### Table of density and density of states near the Fermi level for crystals that contain germanium

We consider 10 crystals that contain germanium. For each of them, density and density of states near the Fermi level were calculated with LDA, using SIESTA 5.4.2.

| crystal | structure | density (g/cm³) | DOS within 0.2 eV of the Fermi level (states/eV per atom) |
|---|---|---|---|
| GeSn | Pmna | 5.6 | 0.089 |
| GePb4C3 | R3m | 9.1 | 0.195 |
| Ge2Pb3C | P3m1 | 8.0 | 0.230 |
| TiGe | P6_3/mmc | 4.9 | 0.275 |
| NiPdGe2 | P2_1/m | 9.0 | 0.339 |
| Ba2GePbO6 | P4/mmm | 7.8 | 0.341 |
| HfSi4Ge4C | R3m | 5.2 | 0.430 |
| MgGe2 | rutile | 3.9 | 0.551 |
| Ru2SiGe | Pmn2_1 | 9.2 | 0.677 |
| Ni3Mo3SiGe2 | P-6 | 9.2 | 0.817 |

Plotting the density of states near the Fermi level against the density would give a scattered picture. In this table the two show no clear connection. For GePb4C3 and Ni3Mo3SiGe2, the density is almost the same, at 9.1 g/cm³ and 9.2 g/cm³. The density of states near the Fermi level is clearly different. It is 0.195 states/eV per atom for GePb4C3 and 0.817 states/eV per atom for Ni3Mo3SiGe2.